# Point defects in crystals that contain silicon compared by defect formation energy, outward shift of the neighbours and maximum shift of a host atom

This table gathers the defect formation energy, outward shift of the neighbours and maximum shift of a host atom of 12 point defects in crystals that contain silicon, all computed at the PBEsol level with VASP 6.6.1.

\begin{tabular}{lrrrrr}
\hline
crystal & crystal structure & defect & defect formation energy (eV) & mean outward shift of neighbours (Å) & max. shift of a host atom (Å) \\
\hline
Co3Si2SeS & R3m & Si-on-S antisite, cell of 28 atoms & 0.82 & 0.026 & 0.1 \\
Si4Ge3C & R3m & Si vacancy (site 3 of 4), cell of 31 atoms & 1.36 & 0.220 & 0.6 \\
Si5C & P-6m2 & Si vacancy (site 4 of 5), cell of 35 atoms & 1.45 & -0.506 & 0.5 \\
Si & Ia-3 & Si vacancy, cell of 31 atoms & 1.74 & -0.409 & 1.1 \\
V3Si & Pm-3n & Si-on-V antisite, cell of 32 atoms & 1.83 & 0.023 & 0.1 \\
Ti3MoSi4 & Pm & Ti vacancy (site 1 of 3), cell of 31 atoms & 2.67 & -0.140 & 0.2 \\
ZrTiSi4 & Amm2 & Ti vacancy, cell of 29 atoms & 2.98 & -0.091 & 0.2 \\
Zr2HfSiO8 & I-4 & Si-on-Zr antisite (4-fold site), cell of 24 atoms & 3.07 & -0.328 & 0.3 \\
SnGeSiC & P3m1 & Sn vacancy (site 1 of 3), cell of 35 atoms & 3.90 & 0.451 & 0.6 \\
SiGe3O8 & C2 & O vacancy (site 4 of 4), cell of 23 atoms & 3.99 & -0.293 & 0.5 \\
ZnSiN2 & P3m1 & Si vacancy, cell of 35 atoms & 4.09 & 1.346 & 1.3 \\
MgZnSi2O6 & R3 & O vacancy (next to 1 Mg and 2 Si), cell of 39 atoms & 6.46 & -0.083 & 0.2 \\
\hline
\end{tabular}

Knowing the defect formation energy of one of these crystals says little about its outward shift of the neighbours. The largest outward shift of the neighbours in the table belongs to the Si vacancy in ZnSiN2 (1.346 Å), the smallest to the Si vacancy in Si5C (−0.506 Å).